Crystals of space group P4_2/mnm: calculated density, band gap and volume per atom

The density, band gap and volume per atom given here for 10 crystals of space group P4_2/mnm are results of PBE calculations run in Quantum ESPRESSO 7.5. The mean atomic mass column is derived from the formula, not from the calculations.

```
crystal   density (g/cm³)  mean atomic mass (u)  band gap (eV)  volume per atom (Å³)
CdBi2O6             7.907                  69.6            0.0                 14.61
Ta                 16.099                 180.9            0.0                 18.66
HgBi2O6             8.835                  79.4            0.0                 14.92
V2Al                5.108                  43.0            0.0                 13.96
AlW2               14.198                 131.6            0.0                 15.39
ZnBi2O6             7.925                  64.4            0.0                 13.49
MgNb2S6             3.460                  44.7            0.0                 21.46
MgNb2Se6            5.086                  76.0            0.0                 24.81
MgNb2O6             4.829                  34.0            2.2                 11.70
MgO                 2.622                  20.2            3.4                 12.76
```

Ta has the highest density in the set, 16.099 g/cm³, while MgO has the lowest density, 2.622 g/cm³. In general, the density is higher where the mean atomic mass is higher.

The tendency does not hold for MgNb2Se6 and ZnBi2O6. Although MgNb2Se6 has a higher mean atomic mass, 76.0 u against 64.4 u, its density of 5.086 g/cm³ is lower than the 7.925 g/cm³ of ZnBi2O6. MgNb2Se6 is less dense than ZnBi2O6 although its atoms are heavier. Density equals mean atomic mass over volume per atom. The volume per atom of MgNb2Se6 is 24.81 Å³, compared with 13.49 Å³ for ZnBi2O6. This larger volume explains the lower density. The series ZnBi2O6 7.925 g/cm³, CdBi2O6 7.907 g/cm³, HgBi2O6 8.835 g/cm³ has a density that rises at some steps and falls at others.